Take 7 crystals that contain hafnium. Their Fermi velocity, product of resistivity and mean free path and formation energy, as listed below, were obtained from r2SCAN calculations in the unnamed code.

```
crystal,mean Fermi velocity (×10⁵ m/s),resistivity × mean free path (×10⁻¹⁶ Ω m²),formation energy (eV/atom)
HfN (rock salt),11.129,6.6,-1.880
Hf2GaC (R-3m),6.695,16.9,-0.853
HfTaN2 (P-3m1),5.032,10.1,-1.223
HfNbGe2 (P4/mmm),4.488,13.3,-0.399
ZrHf2N (Cmmm),4.273,18.1,-1.047
HfMoSi (P3m1),4.025,14.8,-0.085
HfMoCN (P3m1),3.571,16.3,-0.698
```

- In the table, HfN has the highest Fermi velocity. That value is 11.129 ×10⁵ m/s. At the other end sits HfMoCN, with 3.571 ×10⁵ m/s.
- Now compare the formation energy with the Fermi velocity. Crystals whose formation energy is higher mostly have a lower Fermi velocity. This is a tendency, not a strict rule.
- Compare Hf2GaC with HfTaN2. The formation energy is -0.853 eV/atom for Hf2GaC and -1.223 eV/atom for HfTaN2. The Fermi velocity is 6.695 ×10⁵ m/s for Hf2GaC and 5.032 ×10⁵ m/s for HfTaN2. So here the trend breaks, since the Fermi velocity of Hf2GaC is higher.